For 9 crystals of space group R3m we compute the minimum optical phonon frequency and maximum zone-centre phonon frequency without LO shift with PET-OMat-S in UPET 0.3.1. The table gives the values.

| crystal | min. optical phonon at Γ (cm⁻¹) | max. phonon at Γ, no LO shift (cm⁻¹) |
|---|---|---|
| Hf3VWC5 | 73.9 | 681.2 |
| AlB3As2P2 | 73.0 | 754.3 |
| Y2Sc2GaN5 | 61.8 | 609.1 |
| Al2Ga3P4N | 57.8 | 675.2 |
| MnCdS2 | 48.3 | 295.0 |
| SiGePb2 | 36.9 | 274.1 |
| In3B2As5 | 28.9 | 624.5 |
| GaAg3Au3Sb | 16.4 | 133.8 |
| GaIn6As6N | −99.4 | 480.0 |

The minimum optical phonon frequency is highest for Hf3VWC5, at 73.9 cm⁻¹, and lowest for GaIn6As6N, at −99.4 cm⁻¹. The table shows a tendency for the minimum optical phonon frequency to increase with the maximum zone-centre phonon frequency without LO shift. A comparison of In3B2As5 and MnCdS2 runs against this tendency. In3B2As5 has the higher maximum zone-centre phonon frequency without LO shift of the two (624.5 cm⁻¹ against 295.0 cm⁻¹), while its minimum optical phonon frequency (28.9 cm⁻¹) is lower than that of MnCdS2 (48.3 cm⁻¹). For the 3 crystals that contain arsenic, the mean minimum optical phonon frequency is 0.8 cm⁻¹, compared with 49.2 cm⁻¹ for the rest. Each negative frequency in the table represents an imaginary phonon frequency. Its presence tells us that the structure, in this form, is not stable. These calculations do not show whether all of these crystals can be made, and some of them exist only on paper.